This table gathers 8 crystals of three elements and gives the Young's modulus and longitudinal speed of sound of each, as PBEsol predicts them in VASP.

```
crystal           Young's modulus (GPa)  longitudinal speed of sound (km/s)
NaSbO2 (R-3m)                     104.7                                 5.1
In3AsP2 (P-4m2)                    78.7                                 4.5
Mg4VN4 (P-43m)                    196.7                                 8.7
Ni2AsP (P-6m2)                    152.6                                 5.8
TiSi3C4 (Amm2)                    287.4                                10.2
Tl2PtCl6 (Fm-3m)                   24.5                                 2.3
K4BrF3 (Pm-3m)                     32.3                                 4.0
In5Sb3As2 (R3m)                    55.2                                 3.6
```

Crystals with a higher Young's modulus mostly have a higher longitudinal speed of sound as well. With a Young's modulus of 55.2 GPa, In5Sb3As2 outranks K4BrF3 at 32.3 GPa. Its longitudinal speed of sound, however, comes out lower: 3.6 km/s for In5Sb3As2 against 4.0 km/s for K4BrF3. Between Tl2PtCl6, at 2.3 km/s, and TiSi3C4, at 10.2 km/s, lie the longitudinal speeds of sound of all the other crystals.